The table lists density of states near the Fermi level and work function for 11 sheets that contain titanium, calculated with LDA in GPAW. Structural relaxation was performed separately, with PBE+D3(BJ).

| crystal | form | DOS within 0.2 eV of the Fermi level (states/eV per atom) | work function (eV) |
|---|---|---|---|
| TiSnS4 | single layer | 0.2 | 6.48 |
| TiS2 | 4 layers | 0.2 | 6.11 |
| TiSnSe2S2 | 2 layers | 0.2 | 6.13 |
| TiPBr | 2 layers | 0.2 | 5.62 |
| TiSeS | single layer | 0.3 | 5.68 |
| TiWSe2S2 | 2 layers | 0.5 | 5.98 |
| TiTe2 | 2 layers | 0.5 | 5.04 |
| TiMoSe4 | 3 layers | 0.6 | 5.88 |
| TiVTe4 | 2 layers | 0.7 | 4.94 |
| TiCl3 | 3 layers | 0.7 | 5.33 |
| TiBr3 | single layer | 0.8 | 4.97 |

Of all entries, TiSnS4 has the largest work function, 6.48 eV, and TiVTe4 the smallest, 4.94 eV. Crystals with a larger work function mostly have a lower density of states near the Fermi level. The tendency does not hold for TiWSe2S2 compared with TiPBr. Although the work function of TiWSe2S2 is larger (5.98 eV against 5.62 eV), its density of states near the Fermi level, 0.5 states/eV per atom, is higher than the 0.2 states/eV per atom of TiPBr. Averaged over the 5 crystals that contain sulfur, the work function is 6.08 eV. Averaged over the rest, it is 5.30 eV.